Computed work function, density of states near the Fermi level and maximum atomic spin moment across films that contain cobalt

Below are 8 films that contain cobalt with their work function, density of states near the Fermi level and maximum atomic spin moment, as calculated using SIESTA 5.4.2 with RPBE. Relaxation of the crystal structures had been carried out with PBEsol beforehand.

```
crystal        crystal structure    film  work function (eV)  DOS within 0.2 eV of the Fermi level (states/eV per atom)  max. spin moment of an atom (μB)
CoMoSi(110)         half-Heusler   5.8 Å               4.367                                                        0.6                              0.01
CoCu5(001)                  P2/m  18.5 Å               4.683                                                        0.6                              1.45
CoIr(001)                   C2/m  17.3 Å               4.421                                                        1.4                              1.66
CoNiCu(11-20)               P3m1   3.7 Å               3.983                                                        1.2                              1.94
CoNiPd(11-20)               P3m1   5.2 Å               4.149                                                        1.2                              2.03
Co4Rh(110)                  I4/m   7.9 Å               3.689                                                        1.2                              2.04
Fe2Co(010)                  Fmmm   9.9 Å               4.498                                                        0.7                              2.74
FeCo(010)                   Cmmm  16.0 Å               4.525                                                        0.8                              2.87
```

Of all entries, FeCo(010) has the largest maximum atomic spin moment at 2.87 μB, while CoMoSi(110) has the smallest at 0.01 μB. In this set, knowing the density of states near the Fermi level of a crystal says little about its maximum atomic spin moment.